Below are the refractive indices at 589 nm with excitons of 8 crystals that contain sulfur. They were calculated, not measured. The method was HSE06+BSE, and the program was VASP. Before these calculations, all structures were relaxed with r2SCAN. The mean atomic mass is not a result of the calculations. It follows from the formula.

| crystal | structure | refractive index at 589 nm, with excitons | mean atomic mass (u) |
|---|---|---|---|
| Mg6SeS5 | P-62m | 2.5 | 32.09 |
| ZnBeS2 | R3m | 2.5 | 34.63 |
| MgS | NiAs type | 2.5 | 28.18 |
| Zn4SeS3 | P-43m | 2.6 | 54.58 |
| CuCSN | P6_3mc | 2.4 | 30.41 |
| MgSO4 | Cmcm | 1.7 | 20.06 |
| Mg6Se5S | P-62m | 2.7 | 47.73 |
| Zn3CdS4 | P-43m | 2.6 | 54.60 |

Sorted by refractive index at 589 nm with excitons, the table starts with MgSO4 at 1.7. It ends with Mg6Se5S at 2.7. Crystals with a higher mean atomic mass mostly have a higher refractive index at 589 nm with excitons as well. Zn3CdS4 and Mg6Se5S go against this tendency. Zn3CdS4 has the higher mean atomic mass, 54.60 u against 47.73 u. Yet its refractive index at 589 nm with excitons is lower, 2.6 against 2.7.